The band gap and mean nearest-neighbour distance of 6 films with (10-10) faces that contain chlorine follow, all computed in VASP with PBE.

| crystal | crystal structure | film | band gap (eV) | mean nearest-neighbour distance (Å) |
|---|---|---|---|---|
| Pd3Te4Cl2(10-10) | – | 11 Å, Cl at the surface | 0.0 | 2.620 |
| Li4ICl3(10-10) | – | 14 Å, I at the surface | 3.5 | 2.410 |
| LaCl3(10-10) | P6_3/m | 13.2 Å | 3.7 | 2.933 |
| Li4BrCl3(10-10) | – | 14 Å, Br at the surface | 4.8 | 2.376 |
| Li4Cl3F(10-10) | – | 14 Å, F at the surface | 5.8 | 2.184 |
| LiCl(10-10) | – | 14 Å, Cl at the surface | 5.8 | 2.333 |

Sorting by band gap roughly reverses the order by mean nearest-neighbour distance: the larger the band gap, the smaller the mean nearest-neighbour distance, on the whole. Exceptions exist, among them LaCl3(10-10) and Pd3Te4Cl2(10-10). The band gap of LaCl3(10-10) is larger (3.7 eV versus 0.0 eV), while its mean nearest-neighbour distance is larger (2.933 Å versus 2.620 Å).